## Data for point defects in crystals that contain selenium: maximum atomic spin moment and maximum gap near the Fermi level

Listed here are the maximum atomic spin moment and maximum gap near the Fermi level of 11 point defects in crystals that contain selenium, each value calculated with HSE06 in VASP. For the structures I relied on a prior relaxation with PBE+D3(BJ).

```
crystal    crystal structure                                                                defect  max. spin moment of an atom (μB)  max. gap near the Fermi level (eV)
W3MoSe8                 Pmm2                                                              6.25% Br                              0.68                                0.47
TiSnSeS3                P3m1                             S vacancy (site 1 of 3), cell of 23 atoms                              0.64                                0.22
WMoSe4                 P-6m2                                            Re-doped, cell of 24 atoms                              0.40                                0.66
WSe2                P6_3/mmc  Cl-doped, +4.5% biaxial strain in the (0001) plane, cell of 24 atoms                              0.40                                0.36
MoSe2               P6_3/mmc                                            Br-doped, cell of 24 atoms                              0.36                                0.50
Mo2TeSe2S               P3m1                                             I-doped, cell of 24 atoms                              0.31                                0.56
Al2SeS                 P-6m2                                             P-doped, cell of 32 atoms                              0.22                                1.14
Al4SeS3                 P3m1                                            Cd-doped, cell of 32 atoms                              0.10                                1.37
Al4TeSeS2               P3m1                            Al vacancy (site 1 of 4), cell of 31 atoms                              0.09                                0.77
Al4Se3S                 P3m1                                            Zn-doped, cell of 32 atoms                              0.08                                1.38
Se                    P3_121                                          Se vacancy, cell of 26 atoms                              0.00                                0.56
```

The maximum atomic spin moment and the maximum gap near the Fermi level tend to move in opposite directions, with some exceptions. I note P-doped Al2SeS and the Se vacancy in Se as one departure from the rule. The maximum atomic spin moment of P-doped Al2SeS (0.22 μB) is larger than that of the Se vacancy in Se (0.00 μB), and still its maximum gap near the Fermi level, 1.14 eV, is larger than 0.56 eV. Of the crystals listed, W3MoSe8 with 6.25% Br has the largest maximum atomic spin moment (0.68 μB) and the Se vacancy in Se the smallest maximum atomic spin moment (0.00 μB).